Calculated maximum shift of a host atom and defect formation energy for 14 point defects in crystals that contain oxygen follow. Method: SevenNet-0+D3(BJ), program: SevenNet.

```
crystal	crystal structure	defect	max. shift of a host atom (Å)	defect formation energy (eV)
CuRhO2	R-3m	Rh interstitial, cell of 29 atoms	2.47	2.2
BaSrHf2O6	Cmmm	Sr interstitial, cell of 31 atoms	1.21	5.8
GeO2	P3_221	O interstitial, cell of 28 atoms	0.61	4.6
Mg3Zn2O5	C2/m	O vacancy (next to 5 Mg and 1 Zn), cell of 29 atoms	0.60	6.8
AlGa2InO6	R3	O vacancy (site 1 of 2), cell of 39 atoms	0.55	4.4
Ca3SiO5	R3m	Ca vacancy (site 1 of 3), cell of 26 atoms	0.52	7.9
MgSiO3	R3c	Si vacancy, cell of 39 atoms	0.39	12.5
Si2N2O	Cmc2_1	O vacancy, cell of 29 atoms	0.30	6.7
LiBO2	I-42d	H interstitial, cell of 33 atoms	0.30	2.9
CdO	zinc blende	O vacancy, cell of 31 atoms	0.23	2.7
K2TaNbO6	Pmm2	O vacancy (site 4 of 5), cell of 29 atoms	0.22	5.0
BPO4	I-4	B vacancy, cell of 29 atoms	0.21	10.9
La4Y2O9	C2/m	O vacancy (site 5 of 5), cell of 29 atoms	0.19	6.4
MgZnO2	P3m1	Zn vacancy (site 3 of 3), cell of 47 atoms	0.11	3.9
```

Sorting by maximum shift of a host atom gives no recognisable pattern in defect formation energy. Of all entries, the Rh interstitial in CuRhO2 shows the largest maximum shift of a host atom (2.47 Å) and the Zn vacancy in MgZnO2 the smallest (0.11 Å).

All defects are neutral. Their energies refer to atoms exchanged with the pure elements.